Table of band gap and effective hole mass for crystals that contain oxygen

The table below lists the band gap and effective hole mass I have calculated so far for 6 crystals that contain oxygen, using revPBE in Quantum ESPRESSO 7.5. For the structures I used geometries previously relaxed with r2SCAN. Mean atomic masses follow from the formulas alone. They are not output of the calculations.

| crystal | structure | band gap (eV) | hole mass (mₑ) | mean atomic mass (u) |
|---|---|---|---|---|
| NaLaZr2O6 | Amm2 | 3.48 | 1.518 | 44.03 |
| Na3SbO4 | I-43m | 2.46 | 2.279 | 31.84 |
| SnSiO4 | P2_1/c | 2.31 | 1.472 | 35.13 |
| ScNbO4 | P-4m2 | 1.92 | 1.335 | 33.64 |
| YNbO4 | P-4m2 | 1.73 | 1.425 | 40.97 |
| SiGeSn2O8 | Immm | 1.68 | 1.411 | 38.84 |

On the whole, a larger band gap is mostly found in the crystals whose effective hole mass is larger. I note an exception in Na3SbO4 compared with NaLaZr2O6: its effective hole mass is larger (2.279 mₑ versus 1.518 mₑ), while its band gap is smaller (2.46 eV versus 3.48 eV).